The table lists formation energy, mean nearest-neighbour distance and band gap for 11 crystals that contain lead, calculated with rSCAN in VASP 6.6.1. The mean atomic mass is not a result of the calculations, but follows directly from the chemical formula.

| crystal | formation energy (eV/atom) | mean nearest-neighbour distance (Å) | mean atomic mass (u) | band gap (eV) |
|---|---|---|---|---|
| BaW2PbO8 (I-4) | -2.4768 | 1.94 | 70.02 | 4.0 |
| HfTiPb2O6 (P4mm) | -2.7504 | 2.04 | 73.68 | 2.8 |
| Si5Ge3PbC3 (P3m1) | 0.2689 | 2.11 | 50.13 | 0.0 |
| HfSnPb2O6 (P4mm) | -2.2884 | 2.13 | 80.76 | 2.9 |
| ScNbPb2O6 (P4/mmm) | -2.4828 | 2.15 | 64.83 | 1.7 |
| HfPbO3 (cubic perovskite) | -2.8378 | 2.23 | 86.74 | 2.9 |
| Pb4Se3S (Pm-3m) | -0.6720 | 3.06 | 137.22 | 0.5 |
| Al3Pb (Cu3Au type) | 0.3683 | 3.10 | 72.04 | 0.0 |
| Pb2TeS (P4/mmm) | -0.5014 | 3.14 | 143.51 | 0.3 |
| CaPb2 (P6_3/mmc) | -0.3709 | 3.32 | 151.49 | 0.0 |
| LaPb3 (Cu3Au type) | -0.5434 | 3.50 | 190.13 | 0.0 |

The largest mean nearest-neighbour distance in the table belongs to LaPb3 (3.50 Å), the smallest to BaW2PbO8 (1.94 Å). In most pairs of crystals, the one with the larger mean nearest-neighbour distance also has the higher mean atomic mass.

The comparison of ScNbPb2O6 with HfTiPb2O6 runs against the tendency: the mean nearest-neighbour distance of ScNbPb2O6 is larger (2.15 Å against 2.04 Å), whereas its mean atomic mass is lower (64.83 u against 73.68 u). Although the mean nearest-neighbour distance of Pb4Se3S (3.06 Å) is close to that of Al3Pb (3.10 Å), the two differ noticeably in mean atomic mass, with 137.22 u against 72.04 u.